This table holds the density, mean nearest-neighbour distance and band gap for 13 crystals that contain oxygen. None of it is measured: the numbers were computed with revPBE, using GPAW.

```
crystal           structure  density (g/cm³)  mean nearest-neighbour distance (Å)  band gap (eV)
SnO2               P4_2/nmc              6.9                               2.0463            0.8
LiNbO3                  R3c              4.4                               1.9272            3.6
LiBiO3                  R-3              6.4                               2.1251            1.3
ReO3              ReO3 type              7.2                               1.8930            0.0
NaNbO3                 Amm2              4.2                               2.0072            2.4
MgO               rock salt              3.4                               2.1437            4.4
SiO2                 rutile              4.0                               1.7878            4.7
Mg3TeO2               P-3m1              4.3                               2.3773            0.0
MgZnO2                 R-3m              5.0                               2.1515            2.4
ZrO2               I4_1/amd              4.7                               2.0879            3.9
ZrTiSn2O6              P4mm              5.2                               2.0299            1.2
SrTiO3     cubic perovskite              4.9                               2.1490            1.8
ZrSiO4             I4_1/amd              4.5                               1.7384            4.6
```

The band gap and the density mostly move in opposite directions here, with a few crystals out of step. For MgZnO2 and Mg3TeO2 the rule breaks down. The band gap is 2.4 eV for MgZnO2 and 0.0 eV for Mg3TeO2, while the density is 5.0 g/cm³ for MgZnO2 and 4.3 g/cm³ for Mg3TeO2, so the density of MgZnO2 is higher. ZrSiO4 and NaNbO3 are another exception: ZrSiO4 has the larger band gap (4.6 eV against 2.4 eV), yet its density is higher (4.5 g/cm³ against 4.2 g/cm³).